**Calculated effective hole masses of crystals that contain sulfur**

For 9 crystals that contain sulfur we list here the effective hole masses, which were obtained from calculations with PBE+D3, carried out in Quantum ESPRESSO. Before these calculations were made, the structures had been relaxed with a different method, PBE+D3(BJ). Of the quantities in the table, only the mean atomic mass is not a calculated result, being given by the formula of each crystal.

\begin{tabular}{lrrr}
\hline
crystal & structure & hole mass (mₑ) & mean atomic mass (u) \\
\hline
Te2S & C2 & 0.179 & 95.75 \\
In4Se3S & P3m1 & 0.142 & 91.03 \\
In2SeS & R3m & 0.211 & 85.17 \\
In2SeS & P-3m1 & 0.188 & 85.17 \\
Sb4Se3S3 & Pmn2\_1 & 1.363 & 82.01 \\
GaInS2 & R3m & 0.295 & 62.17 \\
GaInS2 & P6\_3mc & 0.313 & 62.17 \\
Al4Se3S & P3m1 & 0.463 & 47.11 \\
Al2SeS & P-6m2 & 0.508 & 41.25 \\
\hline
\end{tabular}

Among these crystals the effective hole mass is largest for Sb4Se3S3, at 1.363 mₑ, and smallest for In4Se3S, at 0.142 mₑ. A tendency can be seen between the two properties, in that a higher mean atomic mass usually comes with a smaller effective hole mass. A departure from this tendency is seen for Sb4Se3S3 and Al4Se3S. Of the two, Sb4Se3S3 has the higher mean atomic mass, 82.01 u compared with 47.11 u, whereas its effective hole mass, 1.363 mₑ, is larger than the 0.463 mₑ of Al4Se3S.